### Maximum gap near the Fermi level and maximum atomic spin moment for a set of point defects in crystals that contain oxygen

Here are the maximum gap near the Fermi level and maximum atomic spin moment I calculated for 7 point defects in crystals that contain oxygen, using r2SCAN as implemented in GPAW 26.7.0. I should add that the structures used here had already been relaxed with PBEsol.

| crystal | crystal structure | defect | max. gap near the Fermi level (eV) | max. spin moment of an atom (μB) |
|---|---|---|---|---|
| FeOF | Pmn2_1 | Fe vacancy, cell of 23 atoms | 0.26 | 3.929 |
| ZnIn4CdO8 | F-43m | 12.5% N | 0.71 | 0.254 |
| NiO | R-3m | Rh-doped, cell of 28 atoms | 1.12 | 1.594 |
| Sr2NiMoO6 | I4/m | Sr vacancy, cell of 39 atoms | 1.19 | 1.396 |
| BaSrNiWO6 | F-43m | La-doped, cell of 40 atoms | 2.01 | 1.628 |
| SiO2 | C2 | 5% Sb | 3.15 | 0.214 |
| GeO2 | P4_12_12 | 25% Ga | 3.78 | 0.155 |

The maximum atomic spin moment tends to move opposite to the maximum gap near the Fermi level, in the sense that crystals whose maximum gap near the Fermi level is larger mostly have a smaller maximum atomic spin moment. An example that does not follow the pattern is La-doped BaSrNiWO6, whose maximum gap near the Fermi level of 2.01 eV exceeds the 0.71 eV of ZnIn4CdO8 with 12.5% N, while the maximum atomic spin moment of La-doped BaSrNiWO6 (1.628 μB) is larger than that of ZnIn4CdO8 with 12.5% N (0.254 μB). Of all the crystals in the table, GeO2 with 25% Ga has the largest maximum gap near the Fermi level, at 3.78 eV, while the Fe vacancy in FeOF has the smallest, at 0.26 eV.